## Table of density of states near the Fermi level and Fermi velocity for crystals that contain platinum

For 17 crystals that contain platinum, density of states near the Fermi level and Fermi velocity were computed using PBEsol in Elk, and the results are collected below. Relaxation of the structures was done separately, with PBE, before the runs listed here. Mean atomic masses come from the formulas, not from the calculations.

| crystal | DOS within 0.2 eV of the Fermi level (states/eV per atom) | mean Fermi velocity (×10⁵ m/s) | mean atomic mass (u) |
|---|---|---|---|
| Hg2Pt (antifluorite) | 0.3 | 10.3 | 198.8 |
| AuPt2Sn (Heusler) | 0.5 | 8.7 | 176.5 |
| Pt3Sn (Cu3Au type) | 0.3 | 3.0 | 176.0 |
| InPt3 (Cu3Au type) | 0.8 | 3.8 | 175.0 |
| GaPt3 (Cu3Au type) | 0.7 | 3.4 | 163.7 |
| MnPt3 (Cu3Au type) | 0.8 | 4.0 | 160.0 |
| ScPt3 (Cu3Au type) | 0.7 | 3.8 | 157.5 |
| PtTe2 (CdI2 type) | 0.4 | 5.4 | 150.1 |
| NiPtRu2 (P2/m) | 1.6 | 3.0 | 114.0 |
| NiPtRu2 (P4mm) | 1.2 | 3.7 | 114.0 |
| NiPtRu2 (P3m1) | 1.4 | 3.0 | 114.0 |
| MgPtSb (half-Heusler) | 0.4 | 7.7 | 113.7 |
| PtSi (CsCl type) | 0.4 | 9.2 | 111.6 |
| Ga2Pt (antifluorite) | 0.4 | 9.7 | 111.5 |
| Zn2PdPt (P4/mmm) | 0.3 | 7.8 | 108.1 |
| LiIn2Pt (Heusler) | 0.3 | 10.9 | 107.9 |
| Al2Pt (I4/mmm) | 0.2 | 9.6 | 83.0 |

The 3 crystals that contain nickel have a mean Fermi velocity of 3.2 ×10⁵ m/s. The others average 7.0 ×10⁵ m/s. Crystals with a higher density of states near the Fermi level mostly have a lower Fermi velocity, though not in every case. Not every pair fits. AuPt2Sn has 0.5 states/eV per atom for the density of states near the Fermi level and Pt3Sn has 0.3 states/eV per atom, but the Fermi velocity of AuPt2Sn (8.7 ×10⁵ m/s) is higher than that of Pt3Sn (3.0 ×10⁵ m/s).